Listed below are the defect formation energy and density of states near the Fermi level of 8 point defects in crystals that contain tin, as calculated with r2SCAN using the unnamed plane-wave code.

| crystal | crystal structure | defect | defect formation energy (eV) | DOS within 0.4 eV of the Fermi level (states/eV per atom) |
|---|---|---|---|---|
| Pd5GeSn | P4/mmm | Sn-on-Pd antisite (12-fold site), cell of 28 atoms | 1.74 | 0.3 |
| Ge7Sn | R3m | Sn-on-Ge antisite (site 6 of 7), cell of 32 atoms | 0.24 | 0.0 |
| In3Cu8Sn | R3m | Cu vacancy (site 4 of 4), cell of 35 atoms | 0.84 | 0.2 |
| Pt3Sn4 | R-3m | Pt vacancy (next to 1 Pt and 7 Sn), cell of 27 atoms | 0.69 | 0.3 |
| Ge2Sn | P3m1 | Sn vacancy (site 1 of 2), cell of 23 atoms | 2.80 | 0.2 |
| Cu8Ag3AuSn4 | Cm | Au-on-Ag antisite (next to 2 Ag, 1 Au, 5 Cu and 4 Sn), cell of 32 atoms | -0.22 | 0.3 |
| PtSn4 | Ccce | Pt vacancy, cell of 29 atoms | 1.35 | 0.4 |
| Mg3Sn | P6_3/mmc | Sn-on-Mg antisite, cell of 24 atoms | 0.09 | 0.4 |

The highest defect formation energy in the table is found for the Sn vacancy in Ge2Sn, at 2.80 eV, and the lowest for the Au-on-Ag antisite in Cu8Ag3AuSn4, at -0.22 eV. For the crystals in the table, the defect formation energy gives no clear indication of the density of states near the Fermi level.

Neutral defects were assumed throughout. The energies correspond to atoms being exchanged with the pure elements.